The volume per atom, band gap and formation energy of 10 crystals that contain aluminium were obtained from PBEsol+D3(BJ) calculations performed with GPAW and are collected in the table. The column for the mean atomic mass is given by the formula and does not depend on the calculations.

\begin{tabular}{lrrrrr}
\hline
crystal & structure & mean atomic mass (u) & volume per atom (Å³) & band gap (eV) & formation energy (eV/atom) \\
\hline
AlGaIn2AsP3 & Cm & 61.8 & 22.794 & 1.1 & -0.2601 \\
AlGa2SbP4 & P-4m2 & 51.5 & 21.994 & 0.0 & -0.0685 \\
AlGaIn2As2P2 & Cmm2 & 67.3 & 23.393 & 0.8 & -0.2404 \\
Mg2AlAuTe4 & I-42m & 97.9 & 30.207 & 1.3 & -0.4338 \\
AlGaIn2P4 & P-42m & 56.3 & 22.212 & 1.3 & -0.2827 \\
Al3Sb2As & P3m1 & 66.6 & 26.231 & 0.5 & -0.1130 \\
AlIn2Sb2As & P3m1 & 95.8 & 29.377 & 0.0 & -0.0594 \\
Al2Pb & CdI2 type & 87.1 & 20.956 & 0.0 & 0.2560 \\
Al2InAsP2 & I-4m2 & 50.9 & 22.242 & 1.4 & -0.3383 \\
AlGaIn2As4 & P-42m & 78.3 & 24.655 & 0.4 & -0.2092 \\
\hline
\end{tabular}

Among the crystals listed, the formation energy is highest for Al2Pb, at 0.2560 eV/atom, and lowest for Mg2AlAuTe4, at -0.4338 eV/atom. A tendency is observed for the band gap to be smaller where the formation energy is higher. Al3Sb2As goes against this: its formation energy is higher than that of AlGaIn2As4 (-0.1130 eV/atom against -0.2092 eV/atom), yet its band gap is larger (0.5 eV against 0.4 eV). No conclusion on whether each of these crystals can be made is drawn from calculations of this kind. Some exist only on paper.